# Crystals of space group P3m1: elastic constant C13 and elastic constant C44

Below are 13 crystals of space group P3m1 with their elastic constant C13 and elastic constant C44, all computed at the SevenNet-l3i5+D3(BJ) level using SevenNet.

| crystal | C13 (GPa) | C44 (GPa) |
|---|---|---|
| LuYO3 | 100 | 83.4 |
| AlIn2N3 | 82 | 47.0 |
| Be3Cd3Se5S | 43 | 5.4 |
| AlIn2As3 | 39 | 20.1 |
| Mg3Cd3Se5S | 37 | 12.6 |
| AlIn2P3 | 35 | 29.3 |
| GaInAs2 | 35 | 21.8 |
| ZnCd3Te2Se2 | 33 | 10.8 |
| AlIn2Sb3 | 32 | 11.3 |
| TiSnSe3S | 20 | 9.5 |
| HfSnSe3S | 16 | 10.2 |
| GeSeS | 16 | 11.2 |
| Zn2PCl | 14 | 4.0 |

The highest elastic constant C44 in the table belongs to LuYO3 (83.4 GPa), the lowest to Zn2PCl (4.0 GPa). Looking across the table, elastic constant C44 and elastic constant C13 mostly move together, a higher elastic constant C44 usually meaning a higher elastic constant C13. AlIn2Sb3 runs against this trend: its elastic constant C44 is higher than that of Be3Cd3Se5S (11.3 GPa against 5.4 GPa), yet its elastic constant C13, at 32 GPa, is lower than the 43 GPa of Be3Cd3Se5S. For the 6 crystals that contain selenium, the mean elastic constant C44 is 9.9 GPa, compared with 31.0 GPa for all other entries.